Table of lattice parameter a, Fermi velocity and Poisson's ratio for crystals of space group I4/mmm

Below are 6 crystals of space group I4/mmm with their lattice parameter a, Fermi velocity and Poisson's ratio. The values come from calculations with HSE06, run in the unnamed plane-wave code.

```
crystal  a (Å)  mean Fermi velocity (×10⁵ m/s)  Poisson's ratio
Mn2Al    2.782                            3.16           0.2251
V2Al     3.097                            4.57           0.2370
V2Ga     3.101                            4.73           0.2524
Cr2Al    2.902                            5.01           0.2314
V2In     3.160                            5.47           0.2344
Pt3Re    3.858                            6.85           0.2956
```

The lattice parameter a and the Poisson's ratio tend to rise together. A larger lattice parameter a mostly goes with a higher Poisson's ratio. Compare V2In and V2Al. V2In has a larger lattice parameter a, 3.160 Å against 3.097 Å. Yet its Poisson's ratio is lower, 0.2344 against 0.2370.

The Poisson's ratio ranges from 0.2251 for Mn2Al to 0.2956 for Pt3Re. Mean Poisson's ratio of the 3 crystals that contain aluminium: 0.2312. Mean Poisson's ratio of the others: 0.2608.